Below are electron affinity and ionisation energy for 14 films with (110) faces that contain phosphorus. The values were computed with HSE06@PBE, using GPAW. Geometry relaxation was done separately, with PBE.

```json
[
  {"crystal": "LiPN2(110)", "crystal structure": "I-42d", "film": "4.8 Å", "electron affinity (eV)": 2.33, "ionisation energy (eV)": 6.6},
  {"crystal": "AgPS3(110)", "crystal structure": "C2/m", "film": "5.7 Å", "electron affinity (eV)": 3.75, "ionisation energy (eV)": 6.5},
  {"crystal": "AlP(110)", "crystal structure": "zinc blende", "film": "15.6 Å", "electron affinity (eV)": 4.21, "ionisation energy (eV)": 6.2},
  {"crystal": "ZnSiP2(110)", "crystal structure": "I-42d", "film": "9.6 Å", "electron affinity (eV)": 4.40, "ionisation energy (eV)": 6.1},
  {"crystal": "BP(110)", "crystal structure": "zinc blende", "film": "11.3 Å", "electron affinity (eV)": 4.92, "ionisation energy (eV)": 6.0},
  {"crystal": "Ga2AsP(110)", "crystal structure": "Pmc2_1", "film": "3.4 Å", "electron affinity (eV)": 3.17, "ionisation energy (eV)": 5.9},
  {"crystal": "GaP(110)", "crystal structure": "zinc blende", "film": "5.8 Å", "electron affinity (eV)": 4.71, "ionisation energy (eV)": 5.9},
  {"crystal": "MgGeP2(110)", "crystal structure": "I-42d", "film": "6.2 Å", "electron affinity (eV)": 4.51, "ionisation energy (eV)": 5.8},
  {"crystal": "B3AsP2(110)", "crystal structure": "–", "film": "10 Å, As at the surface", "electron affinity (eV)": 4.35, "ionisation energy (eV)": 5.6},
  {"crystal": "InP(110)", "crystal structure": "zinc blende", "film": "6.3 Å", "electron affinity (eV)": 4.29, "ionisation energy (eV)": 5.6},
  {"crystal": "In3P2N(110)", "crystal structure": "–", "film": "13 Å, N at the surface", "electron affinity (eV)": 5.09, "ionisation energy (eV)": 5.2},
  {"crystal": "In2SbP(110)", "crystal structure": "–", "film": "9 Å, P at the surface", "electron affinity (eV)": 4.34, "ionisation energy (eV)": 5.1},
  {"crystal": "In5Sb3P2(110)", "crystal structure": "–", "film": "12 Å, P at the surface", "electron affinity (eV)": 4.47, "ionisation energy (eV)": 5.0},
  {"crystal": "LiZnP(110)", "crystal structure": "–", "film": "14 Å, Li at the surface", "electron affinity (eV)": 2.78, "ionisation energy (eV)": 4.7}
]
```

No clear connection between ionisation energy and electron affinity is apparent here.